**Crystals of space group Cmme that contain phosphorus: lattice parameter c and lattice parameter b**

Here are 6 crystals of space group Cmme that contain phosphorus. We calculated their lattice parameter c and lattice parameter b with PBEsol, using VASP.

| crystal | c (Å) | b (Å) |
|---|---|---|
| Zn3AsP | 5.795 | 8.2404 |
| Mg3AsP | 6.070 | 8.7051 |
| Cd3AsP | 6.268 | 9.0084 |
| Mg3SbP | 6.262 | 9.5509 |
| Cd3SbP | 6.598 | 9.7834 |
| Cd3BiP | 6.338 | 10.6025 |

- Put the lattice parameter c next to the lattice parameter b. Mostly, when one goes up, so does the other.
- The trend isn't perfect. Compare Cd3AsP with Mg3SbP. Lattice parameter c: 6.268 Å and 6.262 Å. Lattice parameter b: 9.0084 Å and 9.5509 Å. So Cd3AsP has the larger lattice parameter c, but its lattice parameter b is smaller.
- Which crystal has the largest lattice parameter b? That's Cd3BiP, at 10.6025 Å. The smallest belongs to Zn3AsP, at 8.2404 Å.